The following table contains density, volume per atom and band gap for 16 crystals of space group I-42m. The values were calculated with the unnamed code at the r2SCAN level. No calculation is required for the mean atomic mass, which is determined by the formula.

| crystal | density (g/cm³) | mean atomic mass (u) | volume per atom (Å³) | band gap (eV) |
|---|---|---|---|---|
| CaZr2PbO6 | 6.415 | 52.6 | 13.61 | 3.82 |
| ScAl2BiO6 | 6.683 | 40.4 | 10.04 | 3.19 |
| NaMg2AlTe4 | 3.717 | 76.1 | 34.00 | 2.87 |
| Al4CN2O | 3.152 | 20.5 | 10.80 | 2.48 |
| Al3InP4 | 3.058 | 40.0 | 21.69 | 2.02 |
| Ga4CN2O | 5.917 | 41.9 | 11.75 | 1.99 |
| Mg2GaAgTe4 | 4.739 | 92.1 | 32.26 | 1.73 |
| Zn2AlCuTe4 | 5.429 | 91.5 | 27.97 | 1.64 |
| CdCu2SiS4 | 4.306 | 49.5 | 19.08 | 1.40 |
| Zr2HfTiS8 | 4.497 | 55.4 | 20.47 | 1.00 |
| AlCd2AuSe4 | 6.000 | 95.6 | 26.46 | 0.68 |
| MgCu2SnS4 | 4.012 | 49.8 | 20.61 | 0.62 |
| Ga4GeSb2Te | 5.416 | 90.3 | 27.70 | 0.49 |
| MgCu2SnSe4 | 5.065 | 73.2 | 24.01 | 0.22 |
| Cu3SbTe4 | 6.122 | 102.8 | 27.90 | 0.00 |
| In4CN2O | 6.683 | 64.4 | 16.00 | 0.00 |

Where the volume per atom is larger, the mean atomic mass is, as a rule, higher too. An exception is formed by Al3InP4 and CaZr2PbO6: the volume per atom of Al3InP4 (21.69 Å³) is larger than that of CaZr2PbO6 (13.61 Å³), yet its mean atomic mass (40.0 u) is lower than that of CaZr2PbO6 (52.6 u). Also inconsistent with the tendency are the values for NaMg2AlTe4 and AlCd2AuSe4. The mean atomic mass of NaMg2AlTe4 is lower (76.1 u against 95.6 u), even though NaMg2AlTe4 has the larger volume per atom (34.00 Å³ against 26.46 Å³). Averaged over the 5 crystals that contain oxygen, the volume per atom is 12.44 Å³. For the other crystals the average is 25.65 Å³. Among the crystals listed, NaMg2AlTe4 has the largest volume per atom, at 34.00 Å³, and ScAl2BiO6 the smallest, at 10.04 Å³. When one element is replaced by its heavier group homologues, as in Al4CN2O 10.80 Å³, Ga4CN2O 11.75 Å³, In4CN2O 16.00 Å³, the volume per atom is found to increase at each step.